I calculated the refractive index at 193 nm, reflectance at 589 nm, median optical transition energy and extinction coefficient at 193 nm of 8 crystals of three elements with LAK in VASP and list the results in the table below.

```
crystal         structure  refractive index at 193 nm  reflectance at 589 nm (%)  median optical transition energy (eV)  extinction coefficient at 193 nm
CdGeP2              I-42d                        1.65                      34.02                                    4.4                             2.434
CuInS2              P-4m2                        2.24                      23.51                                    5.0                             1.676
SrTiO3   cubic perovskite                        1.64                      17.89                                    6.4                             0.769
Mg4Se3O             Pm-3m                        3.32                      16.72                                    7.2                             1.424
Mg4SeO3             Pm-3m                        2.75                      10.44                                    9.3                             0.492
Mg2PN3             Cmc2_1                        2.63                      10.79                                   10.3                             0.391
ZnGeO3                R3c                        2.25                      11.60                                   10.6                             0.452
ZnSiO3                R3c                        2.16                       9.17                                   12.9                             0.167
```

Of all entries, ZnSiO3 has the highest median optical transition energy (12.9 eV) and CdGeP2 the lowest (4.4 eV). As a rule, though not without exceptions, the crystals with a higher extinction coefficient at 193 nm are those whose median optical transition energy is lower. Compare Mg4Se3O and SrTiO3. The extinction coefficient at 193 nm of Mg4Se3O is higher (1.424 against 0.769), but its median optical transition energy is higher (7.2 eV against 6.4 eV), contrary to the tendency. Averaged over the 5 crystals that contain oxygen, the median optical transition energy is 9.3 eV. The remaining crystals average 6.6 eV.